### Mean nearest-neighbour distance and density of crystals that contain aluminium

We calculated the mean nearest-neighbour distance and density of 17 crystals that contain aluminium with MACE-MPA-0, using MACE 0.3.16. The results are shown in the table below. The column with the mean atomic mass is different from the others, because it depends only on the formula and not on any calculation.

```
crystal,structure,mean nearest-neighbour distance (Å),mean atomic mass (u),density (g/cm³)
Al2NiB6,C2/m,1.90,20,3.994
Al2SiO5,Pnnm,1.72,20,3.036
Al4GaBN6,P3m1,1.82,23,3.744
Sc2Al3GaN6,C2/m,2.09,27,4.558
Al6Fe,Cmcm,2.48,31,3.480
Sc4AlInN6,C2/m,2.17,34,5.032
Al3Ga2P5,Cm,2.38,38,2.996
Al2Ni,C2/m,2.49,38,4.577
Al2GaSbN4,Pm,1.96,38,4.831
Al3In3WO12,R3,1.94,42,6.192
Al4SbAsP2,P-42m,2.44,46,3.274
Al3InSbP3,Pmm2,2.45,51,3.535
Al2HgS4,spinel,2.46,55,4.552
TaAl8CuRh2,Cmmm,2.57,56,5.190
Al5Ga3As7P,Cm,2.45,56,4.036
AlGaSbAs,Pmm2,2.55,73,4.589
AlPd3,Cu3Au type,2.77,87,9.553
```

Among these crystals, the mean nearest-neighbour distance is largest for AlPd3, where it reaches 2.77 Å. It is smallest for Al2SiO5, at 1.72 Å. Comparing any two crystals in the table, the one with the higher mean atomic mass will usually have the larger mean nearest-neighbour distance too. This is a general pattern rather than a rule without exceptions. One exception is given by Al3In3WO12 and Al6Fe, with values of mean atomic mass of 42 u and 31 u and values of mean nearest-neighbour distance of 1.94 Å and 2.48 Å. Here the crystal with the higher mean atomic mass, Al3In3WO12, has the smaller mean nearest-neighbour distance.